### Mean nearest-neighbour distance, ionisation energy and minimum direct gap for a set of films with (100) faces

The table below lists the mean nearest-neighbour distance, ionisation energy and minimum direct gap of 11 films with (100) faces, all calculated with PBEsol in the unnamed code.

```
crystal          crystal structure                    film  mean nearest-neighbour distance (Å)  ionisation energy (eV)  minimum direct gap (eV)
MgZn2Te3(100)                 Imm2                  10.9 Å                                 2.62                     5.4                     1.96
AlIn2Sb2As(100)               Imm2                   4.4 Å                                 2.56                     5.0                     1.27
ThSO(100)                   P4/nmm                   5.9 Å                                 2.45                     5.4                     2.39
In2CuAgS4(100)                 I-4                  14.0 Å                                 2.33                     5.1                     1.01
Pb3O4(100)                    Pbam                  13.6 Å                                 2.23                     6.1                     1.46
Cu2SiS3(100)                Cmc2_1                  10.8 Å                                 2.15                     5.2                     1.83
ZrO2(100)                        –  10 Å, O at the surface                                 2.03                     7.3                     3.55
GeO2(100)                   rutile                  17.7 Å                                 1.87                     8.3                     1.85
ZrGeO4(100)                   C2/m                  16.9 Å                                 1.85                     6.8                     3.64
MgGa2SiN4(100)               I-42m                  11.4 Å                                 1.82                     6.0                     0.19
SiO2(100)                 P4_12_12                   5.0 Å                                 1.63                     8.6                     5.79
```

The mean nearest-neighbour distance is largest for MgZn2Te3(100), at 2.62 Å, and smallest for SiO2(100), at 1.63 Å. Crystals whose mean nearest-neighbour distance is larger mostly turn out to have a lower ionisation energy. ZrO2(100) and MgGa2SiN4(100) are a case where the tendency fails, since ZrO2(100) has the larger mean nearest-neighbour distance (2.03 Å compared with 1.82 Å) but an ionisation energy that is higher (7.3 eV compared with 6.0 eV).